Calculation of longitudinal speed of sound and estimated Vickers hardness for crystals that contain silicon

For 16 crystals that contain silicon, the longitudinal speed of sound and estimated Vickers hardness were calculated with PET-OMat-S using UPET, and the values are given below.

```
crystal            longitudinal speed of sound (km/s)  estimated Vickers hardness (GPa)
Si3C (Cmcm)                                       9.3                             11.86
Si4GeSn5 (Imm2)                                   4.6                              5.08
Si7Sn (Amm2)                                      7.0                              7.56
Si3C (Imm2)                                       9.3                             11.71
Si4SnC (Cm)                                       6.1                              6.09
SiC2 (P3m1)                                      12.6                             30.02
Si3Ge (P-4m2)                                     7.1                              8.64
Si5SnC6 (P3m1)                                    9.9                             23.52
Si14SnC (P-42m)                                   7.7                              8.57
SiGeSn4N8 (Pm)                                    5.8                              5.96
SiSn (I2_12_12_1)                                 4.7                              5.03
Si6Ge5Sn (P31m)                                   5.8                              7.18
Si3N4 (Fd-3m)                                    12.7                             37.59
Si14GeC (P-4m2)                                   8.1                              9.30
Si5Sn2 (R3m)                                      5.7                              6.15
Si5Ge3 (Pmm2)                                     6.5                              8.18
```

A tendency is seen for the longitudinal speed of sound to rise with the estimated Vickers hardness: a higher estimated Vickers hardness mostly goes with a higher longitudinal speed of sound. Against the trend, a higher estimated Vickers hardness is found for Si6Ge5Sn than for Si4SnC (7.18 GPa and 6.09 GPa), whereas the longitudinal speed of sound of Si6Ge5Sn is lower: 5.8 km/s, compared with 6.1 km/s. The 9 crystals that contain tin have a mean longitudinal speed of sound of 6.4 km/s. For the others, the mean is 9.4 km/s. The longitudinal speed of sound ranges from 4.6 km/s for Si4GeSn5 to 12.7 km/s for Si3N4.